# Crystals of three elements compared by static permittivity, effective electron mass and minimum direct gap

For 11 crystals of three elements we computed the static permittivity, effective electron mass and minimum direct gap at the PBEsol level in VASP 6.6.1. The results are given in the following table.

```
crystal	structure	static relative permittivity	electron mass (mₑ)	minimum direct gap (eV)
KNaSe	P4/nmm	6.69	0.274	2.14
Sr3SeS2	P-3m1	11.53	0.388	2.61
Zr3SiO8	P-43m	19.72	2.836	3.98
KNbO2	P6_3/mmc	11.41	0.654	1.50
ZrHf3O8	P-42m	60.83	0.848	4.45
HfGeO4	P-42_1m	24.17	0.424	2.51
KSbF6	Fm-3m	3.16	1.109	5.37
Si2P2O	Cmc2_1	10.54	0.417	1.48
GeSnO4	I-4m2	13.89	0.226	1.84
ScBiO3	P3m1	77.29	0.330	1.34
VTl3Se4	I-43m	23.16	1.313	1.51
```

The minimum direct gap does not follow the static permittivity in any obvious way here.